# Crystals that contain lithium compared by mean nearest-neighbour distance and formation energy

Below are 15 crystals that contain lithium with their mean nearest-neighbour distance and formation energy, as calculated using SevenNet with SevenNet-0. Mean atomic masses were derived from the formulas, not obtained from the calculations.

| crystal | structure | mean atomic mass (u) | mean nearest-neighbour distance (Å) | formation energy (eV/atom) |
|---|---|---|---|---|
| Li2CdSn | Heusler | 61 | 2.921 | -0.32 |
| Li2PdH2 | I4/mmm | 24 | 1.792 | -0.44 |
| LiGaTe2 | R3m | 83 | 2.631 | -0.57 |
| Li2NbSe2 | Fmm2 | 53 | 2.543 | -0.72 |
| LiLaSnP2 | Pmmm | 65 | 2.685 | -0.74 |
| BaLiBi | P-6m2 | 118 | 3.140 | -0.87 |
| LiGaS2 | Pna2_1 | 35 | 2.332 | -1.03 |
| LiCl | rock salt | 21 | 2.568 | -1.87 |
| NaLi4ReO6 | C2 | 28 | 1.994 | -1.92 |
| LiTlF4 | R-3m | 48 | 2.094 | -2.11 |
| LiGeBO4 | I-4 | 22 | 1.604 | -2.14 |
| LiNb2AgO6 | R3 | 40 | 1.980 | -2.14 |
| LiZr2AlO6 | P4/mmm | 31 | 2.196 | -2.24 |
| LiF | rock salt | 13 | 2.044 | -2.91 |
| LiZnAlF6 | P-31c | 24 | 1.881 | -2.98 |

- The largest mean nearest-neighbour distance in the table belongs to BaLiBi (3.140 Å), the smallest to LiGeBO4 (1.604 Å).
- As a general tendency, a higher mean atomic mass goes with a larger mean nearest-neighbour distance in this table.
- One exception: LiNb2AgO6 has the higher mean atomic mass (40 u against 21 u for LiCl), yet its mean nearest-neighbour distance (1.980 Å) is smaller than that of LiCl (2.568 Å).
- The same break in the pattern appears for Li2PdH2 and LiF. Li2PdH2's mean atomic mass is higher, at 24 u against 13 u, whereas Li2PdH2's mean nearest-neighbour distance is smaller, at 1.792 Å against 2.044 Å.